**Crystals with the rock-salt structure: calculated density and lattice parameter a**

We calculated the density and lattice parameter a of 14 crystals with the rock-salt structure with PBEsol in VASP 6.6.1. The results are collected in the table below.

```
crystal  density (g/cm³)  a (Å)
MoP                  7.2   4.90
YbTe                 8.3   6.23
ZrAs                 7.0   5.41
AuCl                 9.6   5.44
NdSb                 7.0   4.47
ZrTe                 7.5   5.80
PdH                 10.6   4.07
BeTe                 6.1   5.31
FeAs                 7.5   4.88
CeSb                 7.1   6.26
VH                   5.8   3.90
GaSe                 6.2   5.43
KS                   1.9   6.32
TmAs                 8.7   5.71
```

The density is highest for PdH, at 10.6 g/cm³, and lowest for KS, at 1.9 g/cm³. The density does not follow the lattice parameter a in any clear way for these crystals. YbTe and KS have nearly the same lattice parameter a (6.23 Å and 6.32 Å), but clearly different densities (8.3 g/cm³ and 1.9 g/cm³).